**Computed maximum atomic spin moment and mean nearest-neighbour distance of sheets that contain sulfur**

For 9 sheets that contain sulfur, the table gives the maximum atomic spin moment and mean nearest-neighbour distance that the unnamed code yields at the PBE+D3(BJ) level.

| crystal | form | max. spin moment of an atom (μB) | mean nearest-neighbour distance (Å) |
|---|---|---|---|
| CuC2S2N2 | single layer | 0.42 | 1.41 |
| NiPS3 | single layer | 1.24 | 2.13 |
| MgTiP2S6 | 2 layers | 1.10 | 2.16 |
| Cr2MoS6 | 2 layers | 1.30 | 2.28 |
| MnS2 | turned 180°, S over Mn | 2.66 | 2.32 |
| HfVS4 | single layer | 0.96 | 2.42 |
| VSnSeS3 | 2 layers | 0.80 | 2.42 |
| NbVSnS6 | 2 layers | 0.82 | 2.43 |
| V4Te6SeS | single layer | 0.94 | 2.53 |

Across the table, the maximum atomic spin moment gives no clear guide to the mean nearest-neighbour distance. The maximum atomic spin moment ranges from 0.42 μB for CuC2S2N2 to 2.66 μB for MnS2.